### A table of Debye temperature, elastic constant C44, Young's modulus and mean nearest-neighbour distance for crystals of two elements

The table lists the Debye temperature, elastic constant C44, Young's modulus and mean nearest-neighbour distance of 10 crystals of two elements, which I calculated with PBEsol in the unnamed plane-wave code.

```
crystal              elastic Debye temperature (K)  C44 (GPa)  Young's modulus (GPa)  mean nearest-neighbour distance (Å)
LaSb (rock salt)                             225.4         18                   78.9                               3.2263
TaV6 (I4/mmm)                                297.1         25                  105.6                               2.5817
Ge3Pb (P-4m2)                                222.2         34                   67.6                               2.5570
In2O3 (R-3)                                  413.4         47                  155.7                               2.1236
ScCo2 (cubic Laves)                          418.2         70                  151.6                               2.5330
Ta4Cu3 (P6/mmm)                              341.7         77                  242.3                               2.5534
Al5Mo (R32)                                  617.0         99                  219.5                               2.7103
TaNi3 (I4/mmm)                               423.4        135                  275.5                               2.5363
AlNi3 (Cu3Au type)                           528.0        146                  248.8                               2.4884
Re3W (P4/mmm)                                338.1        187                  344.0                               2.6859
```

In general, where the Young's modulus is higher, the elastic constant C44 tends to be higher too. An exception to this tendency: LaSb has a Young's modulus of 78.9 GPa, above the 67.6 GPa of Ge3Pb, but its elastic constant C44 (18 GPa) is lower than that of Ge3Pb (34 GPa). At the top of the range in elastic constant C44 is Re3W with 187 GPa, at the bottom LaSb with 18 GPa.